We look at 9 crystals of space group Fmmm. Their band gap on the k-point mesh and maximum atomic spin moment were calculated with r2SCAN. The code was VASP. The atomic positions and cells were first relaxed with PBE+U. Zero stands for any gap under 0.1 eV. The mean atomic mass is not a calculated result. It follows from the formula.

```
crystal      mean atomic mass (u)  gap on the k-point mesh (eV)  max. spin moment of an atom (μB)
Cs2RbCo2F7                  50.18                           1.9                              2.74
CsRb2Co2F7                  46.22                           1.9                              2.74
Sr4Sc2Co2O9                 41.31                           1.6                              2.46
Sr4In2Co2O9                 49.53                           1.3                              2.48
NaLiMn3O7                   25.56                           1.3                              2.90
KLiMn3O7                    26.90                           1.2                              2.91
Ca2LiCo3O6                  29.99                           0.7                              1.28
NaLiV3O7                    24.56                           0.4                              0.94
Sr2MnFeO5                   40.67                           0.0                              3.93
```

Group the crystals. 5 of them contain cobalt, with a mean band gap on the k-point mesh of 1.5 eV. The others give a mean of 0.7 eV. There is a tendency here. A larger band gap on the k-point mesh mostly means a higher mean atomic mass. Compare NaLiMn3O7 with Sr2MnFeO5. NaLiMn3O7 has the larger band gap on the k-point mesh: 1.3 eV against 0.0 eV. Its mean atomic mass is lower, though: 25.56 u against 40.67 u.